**Computed values of formation energy, net spin moment per atom and volume per atom across crystals that contain aluminium**

The table below lists the formation energy, net spin moment per atom and volume per atom of 9 crystals that contain aluminium, calculated with PBE in VASP. The mean atomic mass listed in the table is not a result of the calculations but follows directly from the chemical formula.

| crystal | structure | formation energy (eV/atom) | net moment per atom (μB) | mean atomic mass (u) | volume per atom (Å³) |
|---|---|---|---|---|---|
| MnAl2Pb3 | R-3c | 0.388 | 0.7 | 122 | 24.8 |
| Sr2AlFe2 | C2 | 0.275 | 0.0 | 63 | 24.9 |
| AlNi4Re24 | I-43m | 0.013 | 0.0 | 163 | 15.0 |
| AlCo3 | Cu3Au type | −0.179 | 1.0 | 51 | 11.4 |
| AlCo4Si | P-6m2 | −0.264 | 0.3 | 48 | 11.1 |
| LuMn4Al8 | I4/mmm | −0.343 | 0.0 | 47 | 14.9 |
| YAl9Fe3 | C2/m | −0.389 | 0.2 | 38 | 15.1 |
| ScAl6Ni6 | Immm | −0.599 | 0.0 | 43 | 13.2 |
| Al2FeBi3O9 | P4/mmm | −1.683 | 0.2 | 59 | 11.1 |

There is a general tendency for the formation energy to be higher in crystals with a higher mean atomic mass. One departure from the trend concerns Al2FeBi3O9 and LuMn4Al8. With a mean atomic mass of 59 u, Al2FeBi3O9 lies above LuMn4Al8 at 47 u, but its formation energy, −1.683 eV/atom, is lower than that of LuMn4Al8, −0.343 eV/atom. The formation energy ranges from −1.683 eV/atom for Al2FeBi3O9 to 0.388 eV/atom for MnAl2Pb3.